The following table gathers 6 crystals of space group I-4, together with their effective hole mass, effective electron mass and band gap as calculated at the PBEsol+D3(BJ) level in GPAW 26.7.0. Before these calculations, all structures were relaxed with a different method, r2SCAN. Unlike the other columns, the mean atomic mass was not calculated but simply follows from the formula of each crystal.

| crystal | hole mass (mₑ) | electron mass (mₑ) | mean atomic mass (u) | band gap (eV) |
|---|---|---|---|---|
| Mg4BeSe5 | 0.436 | 0.177 | 50.1 | 2.525 |
| Zn4BeSe5 | 0.264 | 0.119 | 66.5 | 1.663 |
| In2CdSe4 | 0.258 | 0.109 | 94.0 | 0.918 |
| BeCd4Se5 | 0.210 | 0.084 | 85.4 | 0.894 |
| AlInAg2Te4 | 0.175 | 0.064 | 108.5 | 0.536 |
| AlInCu2Te4 | 0.143 | 0.055 | 97.4 | 0.458 |

As for the effective electron mass, the two ends of the range are marked by Mg4BeSe5 with 0.177 mₑ and by AlInCu2Te4 with 0.055 mₑ. Here the relation is strict: the order of the crystals by band gap is exactly their order by effective electron mass.